Listed are 9 films with (001) faces that contain iron with their surface energy and mean nearest-neighbour distance, as calculated with PET-OMat-S in UPET.

| crystal | crystal structure | film | surface energy (J/m²) | mean nearest-neighbour distance (Å) |
|---|---|---|---|---|
| CrAl2FeGe2(001) | P-4m2 | 23.0 Å | 1.17 | 2.540 |
| Fe2Ni(001) | I4/mmm | 16.6 Å | 2.54 | 2.476 |
| Fe2Co2Ni(001) | C2/m | 10.9 Å | 2.63 | 2.456 |
| MnFe2CoNi2(001) | P2/m | 18.3 Å | 1.89 | 2.452 |
| FeSb2(001) | Pnnm | 4.7 Å | 0.78 | 2.446 |
| Fe(001) | fcc | 8.5 Å | 2.59 | 2.444 |
| FeCo2Pd2(001) | C2/m | 10.4 Å | 1.80 | 2.437 |
| Fe2Co(001) | Fmmm | 11.9 Å | 2.53 | 2.433 |
| FeSi(001) | P2_13 | 4.5 Å | 1.92 | 2.274 |

The highest surface energy is found for Fe2Co2Ni(001) and the lowest surface energy for FeSb2(001), at 2.63 J/m² and 0.78 J/m². Across these crystals, the surface energy gives no clear indication of the mean nearest-neighbour distance.